Results: change in volume per atom and distance to the site's neighbours of point defects in crystals that contain tin

This page collects the change in volume per atom and distance to the site's neighbours of 12 point defects in crystals that contain tin, as calculated with PET-OMat-S in UPET.

```
crystal,crystal structure,defect,change in volume (%),mean distance to neighbours (Å)
In2Ag3Sn,P4/mmm,8.33% Li,-0.1,3.0981
Sn3N4,P6_3/m,"Ge-doped, cell of 28 atoms",4.6,2.3928
GeSn,Pm,25% P,-2.1,2.5508
Cd2Sn2AsP3,C2,"Al-doped, cell of 32 atoms",-1.1,2.4664
Ge3Sn2,Cm,12.5% In,-0.4,2.7817
Sr2SnO4,Cmce,"P-doped, cell of 28 atoms",5.3,2.5561
MgSnO3,R-3,12.5% Al,-1.6,1.9829
Cs2SnSe3,C2/m,25% Sr,-8.2,3.4310
SnS2,I4_1/amd,"Be-doped, cell of 24 atoms",2.0,2.4321
BaSnO3,cubic perovskite,"Zr-doped, cell of 35 atoms",0.4,2.1054
Ni3Sn2S2,R-3m,"Sb-doped, cell of 28 atoms",0.0,2.7820
Sc2Au2GeSn,P-4m2,12.5% Pb,3.8,3.0022
```

The table shows no clear relationship between the change in volume per atom and the distance to the site's neighbours. The distance to the site's neighbours ranges from 1.9829 Å for MgSnO3 with 12.5% Al up to 3.4310 Å for Cs2SnSe3 with 25% Sr. The 3 crystals that contain oxygen have a mean distance to the site's neighbours of 2.2148 Å, compared with 2.7708 Å for the rest.